# Calculated values of electron affinity, ionisation energy and band gap for films with (11-20) faces that contain selenium

All values in the table below are results of calculations with HSE06 in VASP 6.6.1. They give the electron affinity, ionisation energy and band gap of 10 films with (11-20) faces that contain selenium. Structural relaxation preceded the calculations and was carried out with PBEsol.

```
crystal            crystal structure                   film  electron affinity (eV)  ionisation energy (eV)  band gap (eV)
Ge4SnTe4Se(11-20)                R3m                  8.4 Å                     3.9                   4.859          0.970
Ca4Sb2Se(11-20)                P-6m2                  5.0 Å                     2.2                   3.366          1.203
CdHgTeSe(11-20)                  R3m                  8.9 Å                     4.2                   5.753          1.554
Hg3Te2Se(11-20)                 P3m1                  4.5 Å                     3.6                   5.531          1.924
Cd2HgSeS2(11-20)                P3m1                  8.4 Å                     4.2                   6.276          2.125
Pb2SeS(11-20)                   R-3m                  4.3 Å                     2.9                   5.223          2.278
Cd3TeSeS(11-20)                 P3m1                  6.5 Å                     3.6                   6.069          2.424
Mg2Zn2Se3O(11-20)                  –  8 Å, O at the surface                     3.3                   6.036          2.739
Zn2TeSe(11-20)                  P3m1                  8.3 Å                     3.1                   6.034          2.902
Mg4TeSeS2(11-20)                P3m1                 10.5 Å                     2.9                   6.132          3.185
```

The ionisation energy and the band gap tend to rise together across the table. A counterexample is provided by Cd2HgSeS2(11-20) and Zn2TeSe(11-20). The ionisation energy is 6.276 eV for Cd2HgSeS2(11-20) and 6.034 eV for Zn2TeSe(11-20), so that of Cd2HgSeS2(11-20) is higher. The band gap is 2.125 eV for Cd2HgSeS2(11-20) and 2.902 eV for Zn2TeSe(11-20), so that of Cd2HgSeS2(11-20) is smaller. Likewise, CdHgTeSe(11-20) has a higher ionisation energy than Pb2SeS(11-20), at 5.753 eV compared with 5.223 eV, but the band gap of CdHgTeSe(11-20) (1.554 eV) is smaller than that of Pb2SeS(11-20) (2.278 eV). With respect to the band gap, the extremes are Mg4TeSeS2(11-20) at 3.185 eV and Ge4SnTe4Se(11-20) at 0.970 eV.